The 10 films with (110) faces in the table are listed with their band gap, electron affinity and ionisation energy. These were obtained from calculations with PBEsol in VASP.

```
crystal        crystal structure                   film  band gap (eV)  electron affinity (eV)  ionisation energy (eV)
Sc2Si2O7(110)               C2/m                 15.2 Å          4.069                   3.147                    7.22
Na2HF(110)                P4/mmm                  4.7 Å          3.893                   0.718                    4.61
Li2S(110)           antifluorite                 16.1 Å          3.382                   2.010                    5.39
HfO2(110)               I4_1/amd                  4.2 Å          2.873                   2.469                    5.34
SiC(110)             zinc blende       13.9 Å, H-capped          1.542                   3.520                    5.06
GaInP2(110)               Pmn2_1                  7.1 Å          0.986                   3.458                    4.44
In2AsP(110)                    –  9 Å, P at the surface          0.888                   4.227                    5.12
Sn(110)                  diamond        9.3 Å, H-capped          0.533                   3.977                    4.51
InN(110)             zinc blende                  8.8 Å          0.457                   4.818                    5.27
BAs(110)             zinc blende                  6.7 Å          0.350                   4.899                    5.25
```

Highest value of electron affinity: BAs(110), 4.899 eV. Lowest value: Na2HF(110), 0.718 eV. The band gap tends to fall as the electron affinity rises. Sc2Si2O7(110) and Li2S(110) run against this tendency. Sc2Si2O7(110) has the larger electron affinity, 3.147 eV against 2.010 eV, but its band gap, 4.069 eV, is larger than the 3.382 eV of Li2S(110). Of the crystals in the table, 3 contain indium. Their mean electron affinity is 4.168 eV, against 2.963 eV for the remaining ones.